A table of birefringence and shear modulus for crystals that contain indium

Below are 9 crystals that contain indium with their birefringence and shear modulus, calculated with PBEsol using VASP. The mean atomic mass comes straight from the formula, not from the calculations.

| crystal | structure | mean atomic mass (u) | birefringence, extraordinary less ordinary index | shear modulus (GPa) |
|---|---|---|---|---|
| Zn2Al3InO8 | R-3m | 32 | 0.09 | 90.8 |
| NaInO2 | R-3m | 42 | -0.23 | 58.3 |
| Al2InB3N6 | P31m | 24 | 0.04 | 96.3 |
| In2MoO6 | P-31m | 47 | 0.17 | 93.0 |
| InP | zinc blende | 73 | 0.00 | 32.4 |
| ScAl2InN4 | R-3m | 34 | 0.03 | 147.9 |
| Al3InN4 | P-43m | 31 | 0.00 | 96.3 |
| Lu2GaInO6 | R3 | 63 | -0.07 | 68.6 |
| YAl2InN4 | I-4 | 39 | -0.06 | 57.8 |

As a rule, a higher shear modulus comes with a lower mean atomic mass here, with some exceptions. Compare In2MoO6 and YAl2InN4. The shear modulus is 93.0 GPa for In2MoO6 and 57.8 GPa for YAl2InN4, so In2MoO6 has the higher shear modulus. Still, its mean atomic mass of 47 u is higher than the 39 u of YAl2InN4. ScAl2InN4 has the highest shear modulus in the table, at 147.9 GPa. InP has the lowest shear modulus, at 32.4 GPa.